**Density, mean nearest-neighbour distance and maximum zone-centre phonon frequency without LO shift across crystals that contain selenium**

What follows is a table of 11 crystals that contain selenium. The density, mean nearest-neighbour distance and maximum zone-centre phonon frequency without LO shift in it were calculated at the LDA level with Quantum ESPRESSO.

```
crystal        structure  density (g/cm³)  mean nearest-neighbour distance (Å)  max. phonon at Γ, no LO shift (cm⁻¹)
Na2Se       antifluorite             2.82                                2.880                                 184.0
SiGeSe2S2             C2             3.87                                2.193                                 518.4
ZrSe2          CdI2 type             5.90                                2.657                                 253.5
ZnCd2Te2Se          P3m1             5.93                                2.635                                 192.2
CdPbSe2            P-4m2             6.18                                2.692                                 169.8
TeSe              P3_221             6.40                                2.685                                 183.6
LaSe           rock salt             6.77                                2.989                                 193.4
ZnHgSe2              R3m             7.15                                2.467                                 217.7
MoSe2           P6_3/mmc             7.27                                2.503                                 357.5
Hg2SeS              P3m1             8.09                                2.548                                 253.6
Pb2SeS              R-3m             8.34                                2.949                                 192.8
```

The highest maximum zone-centre phonon frequency without LO shift in the table belongs to SiGeSe2S2 (518.4 cm⁻¹). The lowest belongs to CdPbSe2 (169.8 cm⁻¹). As a rough rule, crystals with a higher maximum zone-centre phonon frequency without LO shift here tend to have a smaller mean nearest-neighbour distance, though not in every case. For LaSe and TeSe, the maximum zone-centre phonon frequency without LO shift is 193.4 cm⁻¹ and 183.6 cm⁻¹, and the mean nearest-neighbour distance is 2.989 Å and 2.685 Å. Here the crystal with the higher maximum zone-centre phonon frequency without LO shift has the larger mean nearest-neighbour distance, against the tendency. Hg2SeS and ZnHgSe2 are also an exception. The maximum zone-centre phonon frequency without LO shift of Hg2SeS (253.6 cm⁻¹) is higher than that of ZnHgSe2 (217.7 cm⁻¹), and still the mean nearest-neighbour distance of Hg2SeS (2.548 Å) is larger than the 2.467 Å of ZnHgSe2. Averaged over the 3 crystals that contain sulfur, the maximum zone-centre phonon frequency without LO shift comes to 321.6 cm⁻¹, compared with 219.0 cm⁻¹ for the remaining ones.